Here we look at 8 crystals that contain potassium. Their minimum direct gaps were calculated with LDA in GPAW and are given in the table. The crystal structures had been relaxed with r2SCAN before these calculations. The mean atomic mass in the table is not a result of the calculations. It follows directly from the formula.

```
crystal            mean atomic mass (u)  minimum direct gap (eV)
K2MgC2O6 (R-3m)                    20.2                    3.958
KSrGeO3F (P-6m2)                   38.0                    2.643
KAs4BrO6 (P6/mmm)                  42.9                    3.102
KBaHfNbO6 (F-43m)                  54.4                    2.333
KSn2Cl5 (I4/mcm)                   56.7                    2.895
K5AgSe3 (P-62m)                    60.0                    0.946
KSn2Br5 (I4/mcm)                   84.5                    2.383
KSn2I5 (I4/mcm)                   113.9                    1.513
```

As a rule of thumb for this table, the minimum direct gap is smaller in crystals whose mean atomic mass is higher. The tendency does not hold everywhere. Compare KAs4BrO6 and KSrGeO3F: the mean atomic mass is 42.9 u for KAs4BrO6 and 38.0 u for KSrGeO3F, while the minimum direct gap is 3.102 eV for KAs4BrO6 and 2.643 eV for KSrGeO3F, so the minimum direct gap of KAs4BrO6 is larger. Replacing one element by heavier members of its group, KSn2Cl5 2.895 eV, KSn2Br5 2.383 eV, KSn2I5 1.513 eV, lowers the minimum direct gap each time. Among the crystals that contain oxygen, 4 in all, the mean minimum direct gap is 3.009 eV, while the remaining crystals average 1.934 eV.